Calculated density, formation energy, minimum optical phonon frequency and density of states near the Fermi level for crystals that contain nitrogen

The table below lists the density, formation energy, minimum optical phonon frequency and density of states near the Fermi level of 19 crystals that contain nitrogen, calculated with PBEsol in VASP.

| crystal | density (g/cm³) | formation energy (eV/atom) | min. optical phonon at Γ (cm⁻¹) | DOS within 0.2 eV of the Fermi level (states/eV per atom) |
|---|---|---|---|---|
| AgSnN (P6_3mc) | 8.4 | 0.3548 | -41.6 | 0.05 |
| Al2PN (P4/mmm) | 3.3 | -0.2813 | -286.4 | 0.14 |
| NbVN2 (Pmm2) | 7.5 | -1.3243 | 263.8 | 0.14 |
| Ga2InSbN2 (Imm2) | 6.6 | -0.1493 | 68.1 | 0.17 |
| Al2GaAsN2 (P3m1) | 4.6 | -0.6689 | 68.9 | 0.18 |
| TaWN (P4/nmm) | 17.1 | -0.8529 | 110.6 | 0.25 |
| HfTi3C2N2 (Pmmm) | 7.6 | -1.4495 | 174.5 | 0.28 |
| Ta6CN2 (P-31m) | 15.6 | -0.9240 | 122.5 | 0.32 |
| TaNb4N5 (I4/m) | 9.8 | -1.2172 | -63.7 | 0.38 |
| ZrNb3C2N2 (P3m1) | 7.9 | -1.0695 | 111.0 | 0.39 |
| TiNbCN (P-6m2) | 5.8 | -1.0159 | 253.4 | 0.45 |
| TiAlN2 (P-4m2) | 3.8 | -1.3242 | 250.7 | 0.56 |
| Nb2VCN2 (I4/mmm) | 7.6 | -0.9861 | 125.0 | 0.58 |
| GaCd3N (Pm-3m) | 7.4 | 0.4891 | -36.1 | 0.58 |
| TiMoN (Imma) | 7.4 | -0.9768 | 129.4 | 0.61 |
| TaMoCN (P4/mmm) | 12.1 | -0.4910 | -65.3 | 0.61 |
| NaSe3N (R-3c) | 3.5 | 0.2040 | -76.8 | 0.72 |
| LaVBN (P4/nmm) | 6.5 | -0.8413 | 98.8 | 0.75 |
| ZrWN (P4/nmm) | 11.3 | -0.3018 | 29.2 | 0.88 |

As a rule, where the minimum optical phonon frequency was higher, the formation energy was lower. Against the tendency, TaWN shows a higher minimum optical phonon frequency than TaNb4N5 (110.6 cm⁻¹ vs. -63.7 cm⁻¹), while its formation energy is higher (-0.8529 eV/atom vs. -1.2172 eV/atom). Of the entries, 4 contain titanium. Their mean minimum optical phonon frequency was 202.0 cm⁻¹, against 28.5 cm⁻¹ for the others. The highest minimum optical phonon frequency in the table belonged to NbVN2, at 263.8 cm⁻¹, and the lowest to Al2PN, at -286.4 cm⁻¹. Where the table listed a negative phonon frequency, this stood for an imaginary frequency. The structure in question was therefore not stable as given.